**Films that contain iron compared by density of states near the Fermi level, net spin moment per atom and work function**

Using VASP at the r2SCAN+rVV10 level, we computed the density of states near the Fermi level, net spin moment per atom and work function of 11 films that contain iron. The table collects these results. Each crystal structure was first relaxed with PBEsol, and the calculations started from these geometries.

```
crystal       crystal structure    film  DOS within 0.2 eV of the Fermi level (states/eV per atom)  net moment per atom (μB)  work function (eV)
FeB4(010)                  Pnnm  13.2 Å                                                       0.20                       0.1                5.82
FeW3(110)                 Fm-3m   8.7 Å                                                       0.85                       0.5                4.94
FeSb2(010)                 Pnnm   9.6 Å                                                       0.56                       0.5                4.87
AlFe3(111)           Cu3Au type  10.4 Å                                                       0.58                       1.8                4.86
Fe2PdPt(100)             I4/mmm   7.6 Å                                                       0.76                       1.8                4.78
FePd(10-10)           NiAs type   4.6 Å                                                       0.81                       1.7                4.73
FeRu(001)                 Fd-3m   3.7 Å                                                       1.18                       1.7                4.69
Fe3Pd(111)           Cu3Au type   4.2 Å                                                       1.07                       2.4                4.65
FeCoB(110)                 Fmmm   7.1 Å                                                       0.60                       1.2                4.34
FeNi(11-20)             WC type   8.6 Å                                                       0.61                       1.8                4.29
Fe4Co(001)               I4/mmm  21.1 Å                                                       0.58                       2.5                3.86
```

Of the crystals in the table, Fe4Co(001) has the largest net spin moment per atom, 2.5 μB, and FeB4(010) has the smallest, 0.1 μB. Compare the net spin moment per atom with the work function: where the first is larger, the second is usually smaller. AlFe3(111) and FeCoB(110) go against this. The net spin moment per atom is larger for AlFe3(111) (1.8 μB) than for FeCoB(110) (1.2 μB), whereas the work function of AlFe3(111), 4.86 eV, is larger than that of FeCoB(110), 4.34 eV. One more exception: the net spin moment per atom is larger for Fe2PdPt(100) (1.8 μB) than for FeRu(001) (1.7 μB), but the work function of Fe2PdPt(100), 4.78 eV, is larger than the 4.69 eV found for FeRu(001).